## Results for point defects in crystals that contain phosphorus: substitution energy and density of states near the Fermi level

This table gives calculated values, not measured ones: the substitution energy and density of states near the Fermi level of 14 point defects in crystals that contain phosphorus, obtained with HSE06 in the unnamed code.

| crystal | crystal structure | defect | substitution energy (eV) | DOS within 0.4 eV of the Fermi level (states/eV per atom) |
|---|---|---|---|---|
| MoP | WC type | Bi-doped, cell of 36 atoms | 6.45 | 0.29 |
| MgPt5P | P4/mmm | Ag-doped, cell of 28 atoms | 3.29 | 0.36 |
| GaPt5P | P4/mmm | Pb-doped, cell of 28 atoms | 1.82 | 0.16 |
| AlP | NiAs type | Sn-doped, cell of 72 atoms | 1.63 | 0.12 |
| Ti5Ni4P4 | I4/m | Co-doped, cell of 26 atoms | 0.83 | 0.47 |
| Pd5SnP | P4/mmm | Ge-doped, cell of 28 atoms | 0.73 | 0.32 |
| MoP2 | Cmc2_1 | Ru-doped, cell of 36 atoms | 0.61 | 0.11 |
| Sc2BiP | P6_3/mmc | Sn-doped, cell of 32 atoms | 0.61 | 0.36 |
| Ti2SbP | P6_3/mmc | Ge-doped, cell of 32 atoms | 0.53 | 0.36 |
| Ba3Zn2Au2P4 | P-3m1 | Al-doped, cell of 44 atoms | 0.11 | 0.17 |
| Sc7P3 | P6_3mc | Nb-doped, cell of 40 atoms | -0.02 | 0.53 |
| CuPSe | Pnma | Zn-doped, cell of 24 atoms | -0.30 | 0.09 |
| InP | rock salt | Al-doped, cell of 32 atoms | -0.51 | 0.40 |
| Hf4BiAsP2 | P-6m2 | Y-doped, cell of 32 atoms | -0.58 | 0.26 |

Bi-doped MoP has the highest substitution energy in the table, at 6.45 eV, and Y-doped Hf4BiAsP2 the lowest, at -0.58 eV. In this table, the substitution energy and the density of states near the Fermi level show no clear relation.

Defect energies here are for neutral defects, with the pure elements as the reference for added or removed atoms.